We calculated the electron affinity, ionisation energy and band gap of 9 films with (11-20) faces that contain arsenic with r2SCAN, using GPAW 26.7.0, and collect the results here. Before these calculations, all structures had been relaxed with PBEsol.

<table>
<tr><th>crystal</th><th>crystal structure</th><th>film</th><th>electron affinity (eV)</th><th>ionisation energy (eV)</th><th>band gap (eV)</th></tr>
<tr><td>Cd2AsCl(11-20)</td><td>R3m</td><td>4.4 Å</td><td>3.5</td><td>5.76</td><td>2.213</td></tr>
<tr><td>Al2GaAsP2(11-20)</td><td>P3m1</td><td>3.9 Å</td><td>3.7</td><td>6.01</td><td>2.324</td></tr>
<tr><td>AlGaAsN(11-20)</td><td>P3m1</td><td>7.0 Å</td><td>3.8</td><td>5.09</td><td>1.324</td></tr>
<tr><td>GaIn2As3(11-20)</td><td>P3m1</td><td>8.4 Å</td><td>3.9</td><td>5.18</td><td>1.309</td></tr>
<tr><td>Ga3SbAs2(11-20)</td><td>P3m1</td><td>8.2 Å</td><td>3.9</td><td>5.04</td><td>1.091</td></tr>
<tr><td>Al2Ga4Sb3As3(11-20)</td><td>–</td><td>8 Å, Sb at the surface</td><td>4.0</td><td>4.74</td><td>0.737</td></tr>
<tr><td>Al3As2P(11-20)</td><td>P3m1</td><td>7.9 Å</td><td>4.3</td><td>5.78</td><td>1.501</td></tr>
<tr><td>GaAs(11-20)</td><td>wurtzite</td><td>6.0 Å</td><td>4.5</td><td>5.57</td><td>1.101</td></tr>
<tr><td>Al2GaAs2P(11-20)</td><td>P3m1</td><td>5.9 Å</td><td>5.0</td><td>5.60</td><td>0.583</td></tr>
</table>

The electron affinity is largest for Al2GaAs2P(11-20), with 5.0 eV, and smallest for Cd2AsCl(11-20), with 3.5 eV. Crystals with a larger band gap mostly have a smaller electron affinity, though the trend is not strict.

The trend does not hold for Al3As2P(11-20) and Ga3SbAs2(11-20). With 1.501 eV against 1.091 eV, Al3As2P(11-20) has the larger band gap, and still its electron affinity, at 4.3 eV, is larger than that of Ga3SbAs2(11-20), at 3.9 eV. Comparing GaAs(11-20) with Al2Ga4Sb3As3(11-20) gives a further exception. The band gap is larger for GaAs(11-20) (1.101 eV against 0.737 eV), but the electron affinity of GaAs(11-20) is larger (4.5 eV against 4.0 eV). If we split the table, the 3 crystals that contain phosphorus come to a mean electron affinity of 4.3 eV, compared with 3.9 eV for the remaining ones.